# Table of change in volume per atom and density of states near the Fermi level for point defects in crystals that contain sulfur

We calculate the change in volume per atom and density of states near the Fermi level of 13 point defects in crystals that contain sulfur with r2SCAN+D3(BJ), using VASP 6.6.1, and collect the results in the table below.

```
crystal      crystal structure                      defect  change in volume (%)  DOS within 0.4 eV of the Fermi level (states/eV per atom)
Zr2Hf3Te5S5               P3m1                    16.7% Sc                 −0.12                                                      0.166
Pt3Se5S                     R3                       5% Bi                 −0.02                                                      0.173
Ta2WMoS8                  Pmm2                    12.5% Cl                 −0.34                                                      0.215
Pt3TeSe4S                   Cm  Bi-doped, cell of 27 atoms                  1.06                                                      0.215
HfNbS4                   P-3m1                    6.25% Bi                  3.20                                                      0.318
W2Te3S                      Pm                    12.5% Sb                  2.63                                                      0.322
TaWS4                    P-3m1                    12.5% As                  0.15                                                      0.336
TaMoTeS3                  P3m1   P-doped, cell of 24 atoms                 −0.09                                                      0.353
TaMoS4                   P-6m2   I-doped, cell of 24 atoms                  1.77                                                      0.372
NbS2                       R3m                    14.3% Sb                  2.88                                                      0.374
TaS2                 CdI2 type                    11.1% Sc                  2.06                                                      0.406
MoTeS                       Pm                      25% Bi                 −0.31                                                      0.436
TaNbTe2SeS                P3m1   P-doped, cell of 36 atoms                  0.41                                                      0.676
```

We find no clear link between density of states near the Fermi level and change in volume per atom in these data. The 3 crystals that contain niobium have a mean density of states near the Fermi level of 0.456 states/eV per atom, the others one of 0.299 states/eV per atom. P-doped TaNbTe2SeS shows the highest density of states near the Fermi level in the table, at 0.676 states/eV per atom, while Zr2Hf3Te5S5 with 16.7% Sc has the lowest, at 0.166 states/eV per atom.